For 13 crystals that contain sulfur, we calculated the bulk modulus, elastic constant C11 and shear modulus with PET-OMAD-S, using UPET 0.3.1, and collect the results in the following table. The mean atomic mass is given for reference. It depends only on the formula and was not computed.

| crystal | bulk modulus (GPa) | C11 (GPa) | mean atomic mass (u) | shear modulus (GPa) |
|---|---|---|---|---|
| CsKS2 (P-62m) | 18 | 28 | 59 | 9 |
| Mg2SeS (R3m) | 50 | 74 | 40 | 15 |
| MgCd4SeS4 (I-4m2) | 57 | 84 | 68 | 16 |
| LaYS3 (P3m1) | 64 | 88 | 65 | 18 |
| CdPb2Te2S (P-3m1) | 48 | 75 | 136 | 20 |
| La2ZnNiS6 (R-3) | 76 | 127 | 59 | 21 |
| Cd2SnPb2S5 (R3m) | 62 | 91 | 92 | 25 |
| Zn5CdS6 (P3m1) | 71 | 110 | 53 | 30 |
| Ge4SeS3 (R-3m) | 70 | 117 | 58 | 36 |
| GeS (rock salt) | 70 | 181 | 52 | 37 |
| ReTeS (F-43m) | 86 | 126 | 115 | 39 |
| Ni3S4 (Fd-3m) | 139 | 224 | 43 | 50 |
| ScS (rock salt) | 105 | 268 | 39 | 58 |

Among the crystals in the table, Ni3S4 has the highest bulk modulus (139 GPa) and CsKS2 has the lowest bulk modulus (18 GPa). In most cases, a higher elastic constant C11 goes together with a higher bulk modulus. A comparison of GeS with ReTeS runs against this tendency: GeS has a higher elastic constant C11 (181 GPa against 126 GPa), and yet its bulk modulus, 70 GPa, is lower than the 86 GPa of ReTeS.